This table holds calculated values of the minimum direct gaps for 10 crystals that contain silicon, obtained with LDA in GPAW 26.7.0. Before these calculations, the crystal structures are relaxed with PBE+D3(BJ). The column for mean atomic mass comes from the formula alone and not from the calculations.

| crystal | structure | minimum direct gap (eV) | mean atomic mass (u) |
|---|---|---|---|
| SiSnSe2S2 | P2/m | 0.64 | 61 |
| SiSeS | P3m1 | 1.42 | 46 |
| SiPBr | Ima2 | 1.18 | 46 |
| Cu2SiP2Cl2 | Fmm2 | 0.73 | 41 |
| Al2HgSiO6 | P-3m1 | 0.25 | 38 |
| ZrHfSi2O8 | Amm2 | 2.95 | 38 |
| GeSiC2 | P-6m2 | 1.41 | 31 |
| SiGeN2F2 | Cmmm | 1.70 | 28 |
| Si3As2O9 | P6_3/m | 4.80 | 27 |
| ZnAl2SiO6 | P-3m1 | 0.60 | 24 |

The minimum direct gap ranges from 0.25 eV for Al2HgSiO6 to 4.80 eV for Si3As2O9. In this table, the minimum direct gap does not follow the mean atomic mass in any clear way.